### Table of density of states near the Fermi level and maximum atomic spin moment for point defects in crystals that contain oxygen

This table holds density of states near the Fermi level and maximum atomic spin moment for 7 point defects in crystals that contain oxygen, each obtained from PBEsol calculations run in SIESTA. Structures were relaxed beforehand with r2SCAN.

```
crystal,crystal structure,defect,DOS within 0.4 eV of the Fermi level (states/eV per atom),max. spin moment of an atom (μB)
CaMn2Si4O12,C2,"O vacancy (site 3 of 6), cell of 37 atoms",0.10,4.1
Ba3FeBi2O9,P-3m1,"O interstitial, cell of 31 atoms",0.14,3.6
NbCrO4,I-4m2,5% N,0.27,2.6
TaNbV2O8,Cmm2,"Nb-on-V antisite (site 2 of 2), cell of 24 atoms",0.39,2.1
TiNbRu2O8,Cmmm,"O vacancy (next to 1 Nb, 1 Ru and 1 Ti), cell of 23 atoms",0.54,1.6
VO2,P4_2/mnm,"Cd-doped, cell of 24 atoms",0.39,1.5
Y3TiO6,P-62m,5.56% P,0.37,0.4
```

As a rule, the entries with larger maximum atomic spin moments show lower densities of states near the Fermi level. The trend breaks for the O vacancy in TiNbRu2O8 and Y3TiO6 with 5.56% P. Although the maximum atomic spin moment of the O vacancy in TiNbRu2O8 is larger, at 1.6 μB against 0.4 μB, its density of states near the Fermi level of 0.54 states/eV per atom is higher than the 0.37 states/eV per atom of Y3TiO6 with 5.56% P. Of all entries, the O vacancy in TiNbRu2O8 reaches the highest density of states near the Fermi level (0.54 states/eV per atom), while the O vacancy in CaMn2Si4O12 has the lowest (0.10 states/eV per atom).